The table below lists the mean nearest-neighbour distance and minimum direct gap of 18 sheets that contain germanium, as calculated with LDA in GPAW 26.7.0.

| crystal | form | mean nearest-neighbour distance (Å) | minimum direct gap (eV) |
|---|---|---|---|
| MgSi2GeO6 | single layer | 1.81 | 3.876 |
| GeS | single layer | 2.37 | 0.574 |
| GeSnS2 | single layer | 2.45 | 1.391 |
| GeSnSe2S2 | single layer | 2.48 | 0.494 |
| GeSe | parallel, Ge over Se | 2.51 | 1.855 |
| GeSnI2F2 | single layer | 2.63 | 1.998 |
| Ge2Sb2S5 | 2 layers | 2.64 | 0.248 |
| ScGe2SbSe5 | single layer | 2.70 | 0.683 |
| GeSb2Te2S2 | single layer | 2.75 | 0.350 |
| GeSnTe2 | single layer | 2.77 | 0.727 |
| GeBi2Te2S2 | single layer | 2.80 | 0.409 |
| GeSb2Te2Se2 | single layer | 2.82 | 0.373 |
| GeBi2Te2Se2 | single layer | 2.86 | 0.432 |
| GeSb2Te3Se | single layer | 2.87 | 0.745 |
| ScGeBiTe4 | single layer | 2.90 | 0.886 |
| InGeBiTe4 | single layer | 2.92 | 0.644 |
| GeBi2Te3Se | single layer | 2.93 | 0.922 |
| GeBi2Te4 | single layer | 2.98 | 0.657 |

GeBi2Te4 shows the largest mean nearest-neighbour distance in the table (2.98 Å), while the smallest belongs to MgSi2GeO6 (1.81 Å). For this set, the mean nearest-neighbour distance and the minimum direct gap appear to be unrelated. Although the mean nearest-neighbour distance is almost equal for GeSnI2F2 (2.63 Å) and Ge2Sb2S5 (2.64 Å), the minimum direct gap differs markedly, at 1.998 eV against 0.248 eV.